### Crystals of space group Pm compared by mean nearest-neighbour distance, formation energy and maximum zone-centre phonon frequency without LO shift

This table holds calculated values of mean nearest-neighbour distance, formation energy and maximum zone-centre phonon frequency without LO shift for 12 crystals of space group Pm. The calculations used PET-MAD-S 1.6 and were run in UPET.

```
crystal,mean nearest-neighbour distance (Å),formation energy (eV/atom),"max. phonon at Γ, no LO shift (cm⁻¹)"
CuSnBi2,2.879,0.19,148.00
Ge5SnTe6,2.841,-0.07,161.33
Hg6TeSe3S2,2.635,-0.23,241.48
Y2Br3Cl3,2.786,-2.45,254.39
LiAg5Pb2,2.927,-0.02,274.51
In2AsP,2.579,-0.38,313.26
Ga2Au2SeS3,2.435,-0.25,342.79
Pt4SiGe3,2.473,-0.52,347.84
Al2InSbAs4,2.505,-0.26,371.79
TiPt3Si3Ge,2.473,-0.56,379.92
Al4SeS3,2.323,-0.92,472.30
MgPt3N3F3,1.905,-0.56,837.15
```

CuSnBi2 reaches the highest formation energy in the table (0.19 eV/atom), while Y2Br3Cl3 has the lowest (−2.45 eV/atom). Crystals with a higher maximum zone-centre phonon frequency without LO shift mostly have a lower formation energy. Compare Al2InSbAs4 and Y2Br3Cl3: the maximum zone-centre phonon frequency without LO shift is 371.79 cm⁻¹ for Al2InSbAs4 and 254.39 cm⁻¹ for Y2Br3Cl3, while the formation energy is −0.26 eV/atom and −2.45 eV/atom. Against the tendency, the formation energy of Al2InSbAs4 is higher.